The density and minimum direct gap of crystals of space group P6_3/mmc

Using GPAW with PBEsol, the density and minimum direct gap were calculated for each of 10 crystals of space group P6_3/mmc, and the table records the results.

| crystal | density (g/cm³) | minimum direct gap (eV) |
|---|---|---|
| LuGaO3 | 8.029 | 2.437 |
| CsLuS2 | 5.781 | 2.686 |
| Ba3SrNb2O9 | 5.627 | 3.488 |
| NaBeBi | 5.489 | 0.806 |
| ScInO3 | 5.429 | 2.377 |
| Rb2S | 3.541 | 2.040 |
| Na2Te | 3.535 | 0.976 |
| NaAlO2 | 3.015 | 1.792 |
| RbLiS | 2.805 | 2.434 |
| CO2 | 2.325 | 3.959 |

Reading down the column, we found the highest density for LuGaO3 (8.029 g/cm³) and the lowest density for CO2 (2.325 g/cm³). Comparing the columns for density and minimum direct gap revealed no clear tendency in either direction.